Below you'll find 14 crystals of four elements with their volume per atom, minimum direct gap and density. These are calculated values. The method was r2SCAN+rVV10, run in the unnamed plane-wave code.

| crystal | volume per atom (Å³) | minimum direct gap (eV) | density (g/cm³) |
|---|---|---|---|
| Ba2YNbO6 (Fm-3m) | 15.001 | 3.5 | 6.12 |
| Zr2TiGeO8 (I-4) | 10.540 | 4.0 | 5.66 |
| AlCu2BS4 (I-4) | 16.004 | 2.1 | 3.80 |
| HgSnPb4S6 (P-3m1) | 24.849 | 0.5 | 7.46 |
| H5C5SN3 (P-1) | 10.313 | 2.1 | 1.60 |
| MgZnSi2N4 (Pc) | 10.381 | 4.6 | 4.04 |
| Lu3YNi4Sb4 (P-43m) | 20.111 | 0.3 | 9.19 |
| Pb4Te2SeS (Pm) | 31.869 | 0.7 | 7.78 |
| GaAsP2Se6 (R3) | 25.431 | 1.1 | 4.44 |
| Sr3CaNb2O9 (P-3m1) | 13.989 | 3.5 | 5.01 |
| Ba2TaAsO6 (Fm-3m) | 14.131 | 2.6 | 7.36 |
| ZrTi2Pb3O9 (Pmm2) | 13.336 | 2.6 | 7.91 |
| Cd5TeSe3S (Imm2) | 28.843 | 0.9 | 5.52 |
| Mg2ZnHgO4 (Amm2) | 13.570 | 1.0 | 5.79 |

The volume per atom ranges from 10.313 Å³ for H5C5SN3 to 31.869 Å³ for Pb4Te2SeS. Minimum direct gap and volume per atom mostly move in opposite directions. Where the minimum direct gap is larger, the volume per atom is usually smaller. Ba2YNbO6 is one case that doesn't fit. Its minimum direct gap of 3.5 eV is larger than the 2.1 eV of H5C5SN3. Its volume per atom of 15.001 Å³ is larger than the 10.313 Å³ of H5C5SN3.